Calculated distance to the site's neighbours and substitution energy of vanadium-doped crystals that contain selenium

The table below lists the distance to the site's neighbours and substitution energy of 12 vanadium-doped crystals that contain selenium, as calculated with rVV10 in the unnamed code.

| crystal | crystal structure | defect | mean distance to neighbours (Å) | substitution energy (eV) |
|---|---|---|---|---|
| TaMo4Se10 | P1 | V-doped, cell of 30 atoms | 2.532 | -0.1 |
| WMo2Te4Se2 | P-6m2 | V-doped, cell of 36 atoms | 2.566 | -0.6 |
| NbWSe4 | P-6m2 | V-doped, cell of 24 atoms | 2.546 | -0.3 |
| NbWSe3S | Pmm2 | V-doped, cell of 24 atoms | 2.470 | 0.7 |
| Pt5Se8S2 | Cm | V-doped, cell of 30 atoms | 2.545 | -0.4 |
| W2TeSe3 | Imm2 | V-doped, cell of 24 atoms | 2.538 | -0.4 |
| W4Te3Se5 | Pm | V-doped, cell of 24 atoms | 2.593 | -0.5 |
| WMoSe3S | Pmn2_1 | V-doped, cell of 24 atoms | 2.499 | 0.0 |
| TaSe2 | P-6m2 | V-doped, cell of 36 atoms | 2.586 | 0.3 |
| WMo3Te6Se2 | P3m1 | V-doped, cell of 36 atoms | 2.631 | -0.2 |
| SiSe2 | Ibam | V-doped, cell of 36 atoms | 2.367 | -0.2 |
| Hf5Te3Se7 | P3m1 | V-doped, cell of 45 atoms | 2.711 | 1.9 |

The substitution energy gives little indication of the distance to the site's neighbours here, since the two do not follow each other in any clear way. Among all entries, V-doped Hf5Te3Se7 shows the highest substitution energy and V-doped WMo2Te4Se2 the lowest substitution energy, with values of 1.9 eV and -0.6 eV respectively. The defects are neutral, and their energies refer to atoms exchanged with the pure elements.